The table lists the density, effective electron mass and band gap of 10 crystals that contain indium. All values were calculated with PBE in the unnamed plane-wave code.

| crystal | structure | density (g/cm³) | electron mass (mₑ) | band gap (eV) |
|---|---|---|---|---|
| InB3O6 | C2 | 3.24 | 0.597 | 3.24 |
| GaInSiGeO7 | P1 | 5.03 | 0.302 | 2.54 |
| AlGa2In2P5 | I-4m2 | 3.98 | 0.099 | 1.05 |
| YScInN3 | Amm2 | 5.25 | 0.311 | 1.05 |
| Al2GaIn2P5 | R3m | 3.67 | 0.121 | 0.99 |
| AlGa2In3P6 | Cm | 4.10 | 0.100 | 0.84 |
| Al2GaInAs2P2 | P3m1 | 3.97 | 0.105 | 0.75 |
| AlGa4In3N8 | Pm | 6.04 | 0.089 | 0.63 |
| InCu7O4 | C2/m | 5.86 | 0.213 | 0.52 |
| In3B2N5 | R3m | 6.08 | 0.088 | 0.41 |

In most cases a larger effective electron mass goes with a larger band gap. This is a tendency, not a law. Compare InCu7O4 and AlGa2In2P5. The effective electron mass of InCu7O4 is larger: 0.213 mₑ against 0.099 mₑ. But its band gap is smaller: 0.52 eV against 1.05 eV. For the 3 crystals that contain oxygen, the effective electron mass averages 0.371 mₑ. The remaining crystals average 0.130 mₑ. The largest effective electron mass belongs to InB3O6, at 0.597 mₑ. The smallest effective electron mass belongs to In3B2N5, at 0.088 mₑ. Measured band gaps are usually larger than those from PBE. PBE slightly overestimates volumes as a rule. This makes densities slightly too low.